# Films with (110) faces: ionisation energy and band gap

This table holds ionisation energy and band gap of 13 films with (110) faces. None of it is measured. I calculated everything with PBE0@PBE in GPAW. All structures had been relaxed with PBEsol first.

```
crystal        crystal structure             film  ionisation energy (eV)  band gap (eV)
K2SiF6(110)                Fm-3m            8.6 Å                    10.6          9.655
HfSiO4(110)             I4_1/amd            4.6 Å                     9.5          6.561
CdF2(110)               fluorite           15.2 Å                     9.4          5.770
In2Si2O7(110)               C2/m           15.6 Å                     9.1          4.914
Y2Si2O7(110)                C2/m           16.1 Å                     8.1          6.742
SiS2(110)                  I-42d            9.5 Å                     7.9          4.279
In2Se3(110)                 Imm2           11.6 Å                     6.8          2.638
CdSe(110)            zinc blende           12.9 Å                     6.6          2.649
MgSiN2(110)                I-42d            6.5 Å                     6.5          4.381
ZnTe(110)            zinc blende            4.3 Å                     6.3          3.957
GaP(110)             zinc blende           13.5 Å                     6.1          2.242
SiGe(110)            zinc blende  7.9 Å, H-capped                     5.3          2.495
Rb4HCl3(110)              P4/mmm            9.7 Å                     5.0          4.455
```

The ionisation energy and the band gap tend to rise together in this table. Compare In2Se3(110) and Rb4HCl3(110). The ionisation energy of In2Se3(110) is higher (6.8 eV against 5.0 eV), but its band gap, 2.638 eV, is smaller than that of Rb4HCl3(110), 4.455 eV. 3 crystals contain oxygen. Their ionisation energy averages 8.9 eV, against 7.0 eV for the remaining ones. K2SiF6(110) has the highest ionisation energy in the table, 10.6 eV. Rb4HCl3(110) has the lowest, 5.0 eV.